### Density, Fermi velocity and mean nearest-neighbour distance of crystals that contain nickel

Listed here are 6 crystals that contain nickel with their density, Fermi velocity and mean nearest-neighbour distance, calculated with PBE+D2 in Quantum ESPRESSO 7.5. Unlike the other columns, the mean atomic mass comes from the formula, not from the calculations.

```json
[
  {"crystal": "AlNi", "structure": "CsCl type", "mean atomic mass (u)": 43, "density (g/cm³)": 6.06, "mean Fermi velocity (×10⁵ m/s)": 7.33, "mean nearest-neighbour distance (Å)": 2.48},
  {"crystal": "NiS", "structure": "rock salt", "mean atomic mass (u)": 45, "density (g/cm³)": 5.85, "mean Fermi velocity (×10⁵ m/s)": 6.88, "mean nearest-neighbour distance (Å)": 2.34},
  {"crystal": "NiGe", "structure": "CsCl type", "mean atomic mass (u)": 66, "density (g/cm³)": 8.60, "mean Fermi velocity (×10⁵ m/s)": 6.57, "mean nearest-neighbour distance (Å)": 2.54},
  {"crystal": "Ni2PI", "structure": "P-6m2", "mean atomic mass (u)": 69, "density (g/cm³)": 6.94, "mean Fermi velocity (×10⁵ m/s)": 3.47, "mean nearest-neighbour distance (Å)": 2.43},
  {"crystal": "Ni2SbAs", "structure": "P-6m2", "mean atomic mass (u)": 79, "density (g/cm³)": 8.34, "mean Fermi velocity (×10⁵ m/s)": 5.92, "mean nearest-neighbour distance (Å)": 2.47},
  {"crystal": "InNiPd2", "structure": "F-43m", "mean atomic mass (u)": 97, "density (g/cm³)": 10.49, "mean Fermi velocity (×10⁵ m/s)": 4.91, "mean nearest-neighbour distance (Å)": 2.71}
]
```

Where the mean atomic mass is higher, the Fermi velocity is usually lower. The tendency does not hold for Ni2SbAs and Ni2PI. Although the mean atomic mass of Ni2SbAs is higher (79 u against 69 u), its Fermi velocity is higher (5.92 ×10⁵ m/s against 3.47 ×10⁵ m/s). The Fermi velocity ranges from 3.47 ×10⁵ m/s for Ni2PI to 7.33 ×10⁵ m/s for AlNi.